### Calculated values for point defects in crystals that contain tellurium, maximum shift of a host atom and defect formation energy

For 9 point defects in crystals that contain tellurium we calculated the maximum shift of a host atom and defect formation energy with SevenNet-0+D3(BJ), using SevenNet 0.13.0. The results are collected in the table below.

| crystal | crystal structure | defect | max. shift of a host atom (Å) | defect formation energy (eV) |
|---|---|---|---|---|
| W2TeSe2S | P3m1 | Se vacancy (site 1 of 2), cell of 23 atoms | 0.074 | 2.9 |
| Zn5Te3Se2 | R3m | Zn vacancy (site 1 of 5), cell of 29 atoms | 0.438 | 2.0 |
| Cd4TeSe3 | P-43m | Te-on-Cd antisite, cell of 32 atoms | 0.298 | 1.6 |
| Bi2Sb2Te3Se3 | Pm | Se vacancy (next to 2 Bi and 4 Sb), cell of 29 atoms | 0.116 | 1.4 |
| Sb2TeSeS | R3m | Te interstitial, cell of 36 atoms | 1.694 | 1.3 |
| ZnCdTe2 | P-4m2 | Zn vacancy, cell of 31 atoms | 0.294 | 1.3 |
| BiTe | P-3m1 | Te vacancy (site 2 of 3), cell of 35 atoms | 0.251 | 1.1 |
| Ga2TeSe | P-3m1 | Cu interstitial, cell of 33 atoms | 0.161 | 0.8 |
| Bi4Te3S3 | P2/m | S-on-Te antisite (3-fold site), cell of 30 atoms | 0.081 | -0.3 |

The largest maximum shift of a host atom in the table belongs to the Te interstitial in Sb2TeSeS, and the smallest maximum shift of a host atom belongs to the Se vacancy in W2TeSe2S. No clear trend links maximum shift of a host atom to defect formation energy in this set of crystals. Each defect is taken as neutral, and its energy is given for exchange of atoms with the pure elements.